This file holds formation energy and volume per atom for 10 crystals that contain silicon. The values come from PBE calculations run in GPAW.

```json
[
  {"crystal": "HfSiO4", "structure": "P6_3mc", "formation energy (eV/atom)": -2.97, "volume per atom (Å³)": 23.76},
  {"crystal": "Zr2TiSi3O12", "structure": "P2", "formation energy (eV/atom)": -2.93, "volume per atom (Å³)": 16.48},
  {"crystal": "SnSiO4", "structure": "Pnc2", "formation energy (eV/atom)": -1.95, "volume per atom (Å³)": 10.13},
  {"crystal": "CoNi2PtSi4", "structure": "Pm", "formation energy (eV/atom)": -0.55, "volume per atom (Å³)": 12.96},
  {"crystal": "CoRuSi4", "structure": "P4/mmm", "formation energy (eV/atom)": -0.35, "volume per atom (Å³)": 14.00},
  {"crystal": "Ta2Mo8Si3Ge3", "structure": "C2", "formation energy (eV/atom)": -0.27, "volume per atom (Å³)": 15.19},
  {"crystal": "PtWSi", "structure": "Amm2", "formation energy (eV/atom)": 0.04, "volume per atom (Å³)": 15.02},
  {"crystal": "SiSn3", "structure": "P3m1", "formation energy (eV/atom)": 0.13, "volume per atom (Å³)": 31.97},
  {"crystal": "Si3GeC", "structure": "C2/m", "formation energy (eV/atom)": 0.30, "volume per atom (Å³)": 16.42},
  {"crystal": "Si5Ge4C5", "structure": "Cm", "formation energy (eV/atom)": 0.47, "volume per atom (Å³)": 13.88}
]
```

The largest volume per atom belongs to SiSn3 (31.97 Å³). The smallest volume per atom belongs to SnSiO4 (10.13 Å³). The formation energy does not follow the volume per atom in any clear way in these data. Zr2TiSi3O12 and Si3GeC have nearly the same volume per atom (16.48 Å³ and 16.42 Å³). Their formation energy differs clearly: −2.93 eV/atom against 0.30 eV/atom. Measured volumes are usually a little smaller than those from PBE. As a result, PBE densities are slightly low. The calculations cannot tell whether each crystal can be made. Some of them are known only from calculations.